Calculated electron affinity and ionisation energy of films with (100) faces

For 6 films with (100) faces, the electron affinity and ionisation energy were calculated with PBEsol+D3(BJ), using SIESTA 5.4.2, and are summarised in the table. Prior to these calculations, the structures had been relaxed with r2SCAN.

| crystal | crystal structure | film | electron affinity (eV) | ionisation energy (eV) |
|---|---|---|---|---|
| MgGa2SiN4(100) | I-42m | 9.1 Å | 5.64 | 5.76 |
| Al2InSb3(100) | Imm2 | 4.4 Å | 3.50 | 4.95 |
| In5Sb2P3(100) | Imm2 | 8.6 Å | 3.71 | 4.85 |
| Ga2InSb3(100) | I-4m2 | 4.4 Å | 3.86 | 4.70 |
| AlIn2Sb3(100) | I-4m2 | 9.1 Å | 3.76 | 4.57 |
| Al2CuAsSe2(100) | I-4m2 | 7.9 Å | 4.21 | 4.28 |

Values of the ionisation energy range from 4.28 eV for Al2CuAsSe2(100) to 5.76 eV for MgGa2SiN4(100). No clear relation between the electron affinity and the ionisation energy is found in this table. The 3 crystals that contain aluminium have a mean ionisation energy of 4.60 eV, the others one of 5.10 eV.